# Crystals of space group I4/mmm, calculated minimum optical phonon frequency, maximum zone-centre phonon frequency without LO shift and mean nearest-neighbour distance

The minimum optical phonon frequency, maximum zone-centre phonon frequency without LO shift and mean nearest-neighbour distance of 9 crystals of space group I4/mmm were calculated with optB88-vdW in CP2K and are listed below.

| crystal | min. optical phonon at Γ (cm⁻¹) | max. phonon at Γ, no LO shift (cm⁻¹) | mean nearest-neighbour distance (Å) |
|---|---|---|---|
| Sr2MoO4 | 107.97 | 650 | 2.1489 |
| Sr2HfO4 | 48.64 | 610 | 2.1676 |
| Sr2ZrO4 | 78.60 | 601 | 2.1844 |
| LuNi2Si2 | 68.65 | 422 | 2.4368 |
| CaPd2P2 | 68.65 | 428 | 2.4989 |
| MoSi2 | 250.64 | 414 | 2.6056 |
| BaAl4 | 65.68 | 315 | 2.8840 |
| Sn4PbS5 | -75.40 | 213 | 2.9277 |
| Hf2Au | 76.69 | 160 | 2.9733 |

Maximum zone-centre phonon frequency without LO shift and mean nearest-neighbour distance mostly run opposite: a higher maximum zone-centre phonon frequency without LO shift usually means a smaller mean nearest-neighbour distance. This does not hold for CaPd2P2 and LuNi2Si2. The maximum zone-centre phonon frequency without LO shift of CaPd2P2, 428 cm⁻¹, exceeds the 422 cm⁻¹ of LuNi2Si2, but the mean nearest-neighbour distance of CaPd2P2 is larger: 2.4989 Å against 2.4368 Å. In the table of phonon frequencies, a negative value stands for an imaginary frequency. Such a mode indicates that the structure, as given, is not stable.